Below are 12 point defects in crystals that contain tin with their outward shift of the neighbours, defect formation energy and gap between filled and empty levels. Each value was computed in GPAW at the PBEsol level.

```
crystal     crystal structure                                                      defect  mean outward shift of neighbours (Å)  defect formation energy (eV)  gap between filled and empty levels (eV)
Ge5Sn                      Cm         Sn-on-Ge antisite (site 10 of 10), cell of 36 atoms                                 0.127                        -0.176                                      0.00
Si4Ge3Sn                 Pmm2                                Sn vacancy, cell of 31 atoms                                -0.448                         2.709                                      0.00
SnPb2Se3                P-3m1                                Sn vacancy, cell of 23 atoms                                -0.005                         1.513                                      0.00
Cs2SnI3Cl3                R3m                                Sn vacancy, cell of 35 atoms                                 0.413                         6.237                                      0.00
Si7SnC8                    Pm                  Si vacancy (site 7 of 7), cell of 31 atoms                                 0.259                         7.328                                      0.12
Si3Ge4Sn                 Pmm2          Sn-on-Ge antisite (next to 4 Si), cell of 32 atoms                                 0.127                         0.268                                      0.25
Ga4SnSe7                   Pc           Sn-on-Se antisite (site 6 of 7), cell of 24 atoms                                -0.243                         1.931                                      0.33
Hf2Sn2SeS7                 Cm                   S vacancy (site 3 of 5), cell of 23 atoms                                 0.160                         2.016                                      0.39
ZrSnS4                   Imma  Sn-on-S antisite (next to 2 Sn and 1 Zr), cell of 24 atoms                                 0.086                         0.042                                      0.46
K4SnTe4                 P-43m                                Te vacancy, cell of 35 atoms                                -0.201                         0.668                                      0.52
GeSn3O8                  Pmmm                   O vacancy (site 1 of 4), cell of 23 atoms                                -0.048                         4.120                                      0.55
GeSnO4                   Cmmm                         Sn-on-Ge antisite, cell of 24 atoms                                 0.103                         0.061                                      1.31
```

Sorting by defect formation energy does not sort the gap between filled and empty levels in any clear way. Top of the range in defect formation energy: the Si vacancy in Si7SnC8, 7.328 eV. Bottom: the Sn-on-Ge antisite in Ge5Sn, -0.176 eV. All defects are taken as neutral. Defect energies refer to exchange of atoms with the pure elements.